This table holds calculated maximum shift of a host atom, outward shift of the neighbours and density of states near the Fermi level of 7 point defects in crystals that contain titanium. Method: PBEsol, program: VASP.

| crystal | crystal structure | defect | max. shift of a host atom (Å) | mean outward shift of neighbours (Å) | DOS within 0.4 eV of the Fermi level (states/eV per atom) |
|---|---|---|---|---|---|
| Ti8C5 | R-3m | Ti vacancy (3-fold site), cell of 25 atoms | 0.069 | 0.06 | 0.6 |
| ZrTi4N5 | C2/m | Zr-on-Ti antisite (site 1 of 2), cell of 30 atoms | 0.069 | 0.06 | 0.4 |
| TiAl2 | I4_1/amd | Al vacancy (next to 8 Al and 4 Ti), cell of 23 atoms | 0.076 | -0.01 | 0.5 |
| TiNbMoSi6 | P2 | Mo vacancy, cell of 35 atoms | 0.137 | -0.05 | 0.3 |
| Ti2NbWO8 | Cmmm | O vacancy (next to 1 Nb, 1 Ti and 1 W), cell of 23 atoms | 0.191 | -0.09 | 0.4 |
| TiAs | P6_3/mmc | Ti vacancy, cell of 31 atoms | 0.150 | -0.10 | 0.5 |
| HfTiBN | R3m | Ti vacancy, cell of 27 atoms | 0.902 | -0.36 | 0.3 |

A smaller maximum shift of a host atom is mostly found in crystals whose outward shift of the neighbours is larger. Compare the O vacancy in Ti2NbWO8 and the Ti vacancy in TiAs: the outward shift of the neighbours is larger for the O vacancy in Ti2NbWO8 (-0.09 Å, against -0.10 Å), but the maximum shift of a host atom is larger (0.191 Å, against 0.150 Å).